### Calculated volume per atom and band gap for crystals of space group R-3m that contain phosphorus

For 9 crystals of space group R-3m that contain phosphorus, I calculated volume per atom and band gap with LDA in SIESTA 5.4.2, and the table collects them.

```
crystal,volume per atom (Å³),band gap (eV)
Pb4P2Te2S5,24.022,0.00
Ba3P2O8,13.826,5.37
KCd4P3,22.477,0.00
CsCd4P3,24.061,0.00
SiP,19.380,0.00
GeP,20.591,0.00
GaP,19.958,0.75
Sr3P2O8,12.104,5.82
Zn6As3P,18.985,0.00
```

Mostly, the crystals with a larger band gap show a smaller volume per atom. An exception shows up with GaP, whose band gap of 0.75 eV is larger than that of Zn6As3P (0.00 eV). Its volume per atom, 19.958 Å³, is nonetheless larger than the 18.985 Å³ of Zn6As3P.